Elastic constant C44, maximum zone-centre phonon frequency without LO shift, density and lattice parameter a computed for crystals with the Heusler structure

The table below gives the elastic constant C44, maximum zone-centre phonon frequency without LO shift, density and lattice parameter a of 19 crystals with the Heusler structure. All values come from MACE-MPA-0 calculations carried out in MACE.

| crystal | C44 (GPa) | max. phonon at Γ, no LO shift (cm⁻¹) | density (g/cm³) | a (Å) |
|---|---|---|---|---|
| LiAl2Co | 95.2 | 467 | 4.0 | 5.836 |
| VAlFe2 | 146.3 | 375 | 6.7 | 5.726 |
| LiCo2Sn | 85.3 | 353 | 7.6 | 5.960 |
| VMn2Al | 97.2 | 337 | 6.4 | 5.796 |
| VAlCo2 | 114.7 | 332 | 6.8 | 5.747 |
| Al2RhRu | 131.4 | 319 | 7.9 | 6.001 |
| Al2CoCu | 102.4 | 316 | 6.0 | 5.791 |
| TaAlRu2 | 147.7 | 313 | 11.5 | 6.181 |
| TiFe2C | 24.1 | 296 | 7.6 | 5.323 |
| LiGa2Ag | 28.5 | 279 | 6.3 | 6.460 |
| AlOs2Mo | 123.9 | 258 | 14.7 | 6.104 |
| TiNbRu2 | 54.5 | 224 | 9.3 | 6.252 |
| ZrCu2Au | 94.0 | 178 | 10.9 | 6.324 |
| VCd2Rh | 85.5 | 173 | 9.0 | 6.544 |
| RuWGe2 | 21.6 | 160 | 12.2 | 6.172 |
| CoAg2Sn | 44.8 | 158 | 9.4 | 6.533 |
| TbGaCd2 | 17.8 | 129 | 8.3 | 7.143 |
| Cd2AgAu | 37.6 | 117 | 11.4 | 6.763 |
| AgAuHg2 | 12.1 | 94 | 14.4 | 6.873 |

Crystals with a higher elastic constant C44 mostly have a higher maximum zone-centre phonon frequency without LO shift as well. One exception concerns TaAlRu2 and LiAl2Co: TaAlRu2 has the higher elastic constant C44, 147.7 GPa compared with 95.2 GPa, but its maximum zone-centre phonon frequency without LO shift, 313 cm⁻¹, is lower than the 467 cm⁻¹ of LiAl2Co.

AlOs2Mo and LiCo2Sn form a further exception. AlOs2Mo has the higher elastic constant C44 (123.9 GPa against 85.3 GPa), but its maximum zone-centre phonon frequency without LO shift of 258 cm⁻¹ is lower than the 353 cm⁻¹ of LiCo2Sn. For the elastic constant C44, TaAlRu2 marks the upper end of the table at 147.7 GPa, and AgAuHg2 marks the lower end at 12.1 GPa.